Calculated values of elastic constant C13 and Young's modulus: crystals of space group P3m1

Listed here are 10 crystals of space group P3m1 together with their elastic constant C13 and Young's modulus, as calculated in UPET 0.3.1 at the PET-OMat-S level. The mean atomic mass column is derived from the formula, not from the calculations.

```
crystal       mean atomic mass (u)  C13 (GPa)  Young's modulus (GPa)
Mg4CdS5                      36.99         38                  50.88
ZrTiMoN3                     46.18        247                 257.00
TaSi2SnC2                    63.31         50                 112.48
Zn2Be2Te2SeS                 64.38         28                  70.78
Zr2TaSiC2                    69.25        127                 280.52
Co7Pd3                       73.18        107                 208.21
In3AsPN                      77.39         41                  70.63
MgCd2Te3                    105.32         23                  33.23
Cd3HgTe3S                   119.08         25                  36.22
SiGe2Pb3                    132.49         21                  59.90
```

On the whole, the elastic constant C13 tends to be higher where the Young's modulus is higher. SiGe2Pb3 does not follow this pattern: its Young's modulus is higher than that of Cd3HgTe3S (59.90 GPa against 36.22 GPa), yet its elastic constant C13 is lower (21 GPa against 25 GPa). In terms of elastic constant C13, ZrTiMoN3 comes top with 247 GPa and SiGe2Pb3 bottom with 21 GPa.